Crystals of three elements: calculated density and mean nearest-neighbour distance

Using UPET, I obtained the density and mean nearest-neighbour distance of 10 crystals of three elements at the PET-OMAD-S level. These calculated values are listed in the table. I obtained the mean atomic mass from the chemical formula alone, not from the calculations.

```
crystal                     density (g/cm³)  mean nearest-neighbour distance (Å)  mean atomic mass (u)
Li6BrF5 (P2/m)                         2.76                               1.9896                 18.04
Si3GeO8 (P2/m)                         4.78                               1.7904                 23.74
NaSbS3 (R3c)                           3.56                               2.5231                 48.19
LiOsO3 (R-3c)                          8.37                               1.9105                 49.03
SrCd2P2 (P-3m1)                        5.38                               2.7088                 74.88
AlTlSe2 (I4/mcm)                       6.39                               2.6083                 97.33
CsSnBr3 (cubic perovskite)             4.28                               3.1165                 98.27
LaMgTl (P-62m)                         7.45                               3.0993                122.53
TlPI4 (Cmmm)                           5.29                               2.8498                123.83
Bi4SbAs3 (R3m)                         8.51                               2.8468                147.81
```

At 3.1165 Å, the mean nearest-neighbour distance of CsSnBr3 is the largest in the table. The smallest mean nearest-neighbour distance, 1.7904 Å, belongs to Si3GeO8. The mean atomic mass and the mean nearest-neighbour distance broadly go together in this table. A higher mean atomic mass usually comes with a larger mean nearest-neighbour distance. An exception is Bi4SbAs3: its mean atomic mass of 147.81 u is higher than that of CsSnBr3 (98.27 u), but its mean nearest-neighbour distance is smaller, 2.8468 Å compared with 3.1165 Å. I find a clear difference in mean nearest-neighbour distance between NaSbS3 and LiOsO3, 2.5231 Å against 1.9105 Å, even though their mean atomic masses are close at 48.19 u and 49.03 u.